# Minimum direct gap, volume per atom and density for a set of crystals that contain hafnium

The table below lists the minimum direct gap, volume per atom and density of 9 crystals that contain hafnium, as calculated with rVV10 in the unnamed plane-wave code.

| crystal | structure | minimum direct gap (eV) | volume per atom (Å³) | density (g/cm³) |
|---|---|---|---|---|
| HfTi2Ge3O9 | P4mm | 2.649 | 13.29 | 5.3 |
| HfPtPbO4 | I4mm | 0.738 | 14.73 | 10.4 |
| HfPtS4 | C2/m | 0.767 | 21.34 | 6.5 |
| ZrHfS4 | P-3m1 | 1.410 | 22.92 | 4.8 |
| HfCdGe2O5 | P3m1 | 0.273 | 15.10 | 6.3 |
| HfTiS6 | Pm | 0.676 | 20.10 | 4.3 |
| HfSn3S8 | P-3m1 | 0.462 | 23.51 | 4.7 |
| HfSe2 | CdI2 type | 1.365 | 25.77 | 7.2 |
| HfS2 | Pa-3 | 0.704 | 21.11 | 6.4 |

The highest density in the table is found for HfPtPbO4, at 10.4 g/cm³, and the lowest density for HfTiS6, at 4.3 g/cm³. If the crystals are sorted by density, the values of minimum direct gap show no recognisable trend. Averaged over the 5 crystals that contain sulfur, the density comes to 5.3 g/cm³, against 7.3 g/cm³ for the crystals that do not. Calculations of this kind do not show whether all of these crystals can be made, and some of them exist only on paper.